The table below lists the band gap on the k-point mesh and maximum atomic spin moment of 9 crystals of space group Pnma that contain oxygen, as calculated with r2SCAN in VASP 6.6.1. The crystal structures had been relaxed beforehand with another method, PBE+U. Gaps under 0.1 eV are given as zero. The mean atomic mass is not a result of the calculations. It follows directly from the chemical formula.

| crystal | gap on the k-point mesh (eV) | max. spin moment of an atom (μB) | mean atomic mass (u) |
|---|---|---|---|
| NaVPbO4 | 2.46 | 0.0 | 49.30 |
| SrYNiO4 | 0.18 | 0.9 | 42.75 |
| V2TlO4 | 0.00 | 1.9 | 52.89 |
| NaCoCuO2 | 0.00 | 2.2 | 35.49 |
| MnCoAgO4 | 0.47 | 2.6 | 40.82 |
| KLi2CrO3 | 0.42 | 2.9 | 21.85 |
| RbFeCu2O3 | 0.00 | 3.6 | 45.20 |
| CrCdGeO4 | 0.13 | 3.6 | 43.00 |
| HfMnO3 | 3.39 | 4.5 | 56.29 |

There is no obvious connection here between mean atomic mass and band gap on the k-point mesh.